Crystals that contain sulfur compared by density, band gap and formation energy

Calculations with r2SCAN in the unnamed plane-wave code give the density, band gap and formation energy of 10 crystals that contain sulfur, collected in the table below.

| crystal | structure | density (g/cm³) | band gap (eV) | formation energy (eV/atom) |
|---|---|---|---|---|
| Cu3Se2S | Cmcm | 5.696 | 0.0 | -0.25 |
| CuAsS | Pnma | 4.898 | 0.0 | -0.26 |
| GaAg2BS4 | I-4 | 4.693 | 2.1 | -0.50 |
| Ga4Cu2P2Se3S | C2 | 4.921 | 0.6 | -0.57 |
| ZnCu2SiSe2S2 | C2 | 4.729 | 1.2 | -0.58 |
| Zn3TeSeS | Imm2 | 5.129 | 1.6 | -0.76 |
| Ba2H3S6N | P-62m | 3.064 | 0.8 | -0.76 |
| Zn2AlAgS3O | Cm | 4.352 | 1.6 | -1.13 |
| KMg2InS4 | I-42m | 2.726 | 2.9 | -1.33 |
| Lu3ZrS4 | Pm-3m | 8.161 | 0.0 | -1.96 |

Lu3ZrS4 tops the list for density with 8.161 g/cm³, while KMg2InS4 comes last with 2.726 g/cm³. As a rule, the band gap falls as the density rises in this table. The tendency has exceptions, among them Zn3TeSeS and Ba2H3S6N. Although the density of Zn3TeSeS is higher, at 5.129 g/cm³ against 3.064 g/cm³, its band gap is larger: 1.6 eV against 0.8 eV.